Calculated band gaps for crystals of space group R3c that contain oxygen

Below are band gaps for 14 crystals of space group R3c that contain oxygen. The values come from r2SCAN calculations run in GPAW 26.7.0. The formula alone gives the mean atomic mass. It is not an output of the calculations.

| crystal | band gap (eV) | mean atomic mass (u) |
|---|---|---|
| MgSiO3 | 6.53 | 20.08 |
| ScAlO3 | 5.22 | 23.99 |
| KSn4P3O12 | 4.11 | 39.94 |
| ScInO3 | 3.51 | 41.55 |
| ZrMnO3 | 2.76 | 38.83 |
| AgNbO3 | 2.37 | 49.75 |
| ZnGeO3 | 2.35 | 37.20 |
| CdSnO3 | 1.51 | 55.82 |
| Ag3SeNO3 | 0.92 | 58.07 |
| NbCuO3 | 0.77 | 40.89 |
| TiVO3 | 0.48 | 29.36 |
| TiIrO3 | 0.00 | 57.62 |
| TiAlO3 | 0.00 | 24.57 |
| VFeO3 | 0.00 | 30.96 |

Nearly equal mean atomic mass (41.55 u for ScInO3, 40.89 u for NbCuO3) comes here with clearly different band gap, 3.51 eV against 0.77 eV. In this table, mean atomic mass and band gap show no clear relation. Of the crystals listed, 3 contain titanium. For them the band gap averages 0.16 eV. The remaining crystals average 2.73 eV.